## Surface energy and mean nearest-neighbour distance computed for a set of films with (010) faces

The surface energy and mean nearest-neighbour distance of 9 films with (010) faces were computed at the PET-OMat-S level with UPET 0.3.1. The table below collects the results.

| crystal | crystal structure | film | surface energy (J/m²) | mean nearest-neighbour distance (Å) |
|---|---|---|---|---|
| Cu2SiSe3(010) | Cc | 11.6 Å | 0.264 | 2.3244 |
| Ba2PdO3(010) | Immm | 8.3 Å | 0.795 | 2.2546 |
| NiPtSiGe(010) | P2_1/m | 7.1 Å | 1.307 | 2.3182 |
| Hf2Ta3C5(010) | Immm | 9.0 Å | 1.314 | 2.1977 |
| W2MoSi5Ge(010) | Cm | 9.2 Å | 1.906 | 2.5514 |
| HfPtSi(010) | Pnma | 5.8 Å | 2.106 | 2.5282 |
| MnFe2(010) | Cmmm | 6.0 Å | 2.493 | 2.4067 |
| Zr2CN(010) | C2/m | 8.2 Å | 2.739 | 2.2053 |
| CoNiSi2(010) | Pmc2_1 | 11.6 Å | 2.894 | 2.2603 |

Comparing surface energy with mean nearest-neighbour distance for these crystals gave no clear tendency in either direction. The largest mean nearest-neighbour distance was found for W2MoSi5Ge(010), at 2.5514 Å. The smallest mean nearest-neighbour distance belonged to Hf2Ta3C5(010), at 2.1977 Å.